Distance to the site's neighbours and change in volume per atom of point defects in crystals that contain cadmium

Listed below are 12 point defects in crystals that contain cadmium together with their distance to the site's neighbours and change in volume per atom. The values come from PBEsol calculations performed in VASP.

| crystal | crystal structure | defect | mean distance to neighbours (Å) | change in volume (%) |
|---|---|---|---|---|
| MgZnCdO3 | P3m1 | Bi-doped, −1% biaxial strain in the (0001) plane, cell of 24 atoms | 2.29 | 4.603 |
| CdPt3 | Cu3Au type | La-doped, cell of 32 atoms | 2.90 | 1.869 |
| ZnCdTe2 | P3m1 | Bi-doped, cell of 36 atoms | 3.02 | 1.622 |
| ZnCdTeSe | Pmm2 | 12.5% Bi | 2.73 | 1.580 |
| KCdSb | P4/nmm | In-doped, cell of 24 atoms | 2.96 | 1.532 |
| MgZn2CdS4 | R3m | Al-doped, cell of 32 atoms | 2.32 | 1.302 |
| HgCdTe2 | Cm | In-doped, cell of 36 atoms | 2.85 | 1.067 |
| In3Cd5 | P3m1 | 20% Mg | 3.12 | 0.318 |
| MgCd4Te4Se | Cm | 25% Sb | 2.79 | −0.525 |
| CdPbTeSe | R3m | 25% Cl | 3.07 | −1.216 |
| CdP2 | I4_122 | 25% Ag | 2.52 | −2.075 |
| CdPbSe2 | R-3m | Ag-doped, cell of 28 atoms | 2.89 | −2.867 |

The distances to the site's neighbours range from 2.29 Å for Bi-doped MgZnCdO3 to 3.12 Å for In3Cd5 with 20% Mg. Comparing the distance to the site's neighbours with the change in volume per atom across the table reveals no consistent pattern. With distances to the site's neighbours of 2.29 Å and 2.32 Å, Bi-doped MgZnCdO3 and Al-doped MgZn2CdS4 are nearly alike in this respect, but their changes in volume per atom, 4.603 % and 1.302 %, are clearly apart.